I used Elk 10.4.9 with LDA to calculate the Fermi velocity and density of states near the Fermi level of 10 crystals of space group P4/mmm. The table collects the results. Before the calculations, the crystal structures had been relaxed with PBE. I did not calculate the mean atomic mass. It follows directly from the formula of each crystal.

```
crystal  mean Fermi velocity (×10⁵ m/s)  mean atomic mass (u)  DOS within 0.2 eV of the Fermi level (states/eV per atom)
Zn2CuAg                          11.970                    76                                                      0.256
PdPt                              3.247                   151                                                      1.913
AlNi                              7.031                    43                                                      0.416
IrW                               7.745                   188                                                      0.451
NbRh                              5.954                    98                                                      0.840
CuAgAu2                          10.539                   141                                                      0.295
Hf2SN                             8.133                   101                                                      0.515
Ti2PN                             5.121                    35                                                      0.578
ZrTa                              4.134                   136                                                      1.583
YPbPO                             5.556                    86                                                      0.202
```

The Fermi velocity ranges from 3.247 ×10⁵ m/s for PdPt to 11.970 ×10⁵ m/s for Zn2CuAg. Where the Fermi velocity is higher, the density of states near the Fermi level tends to be lower. The tendency does not hold for Hf2SN and YPbPO. The Fermi velocity of Hf2SN is higher (8.133 ×10⁵ m/s against 5.556 ×10⁵ m/s), but its density of states near the Fermi level (0.515 states/eV per atom) is higher than that of YPbPO (0.202 states/eV per atom).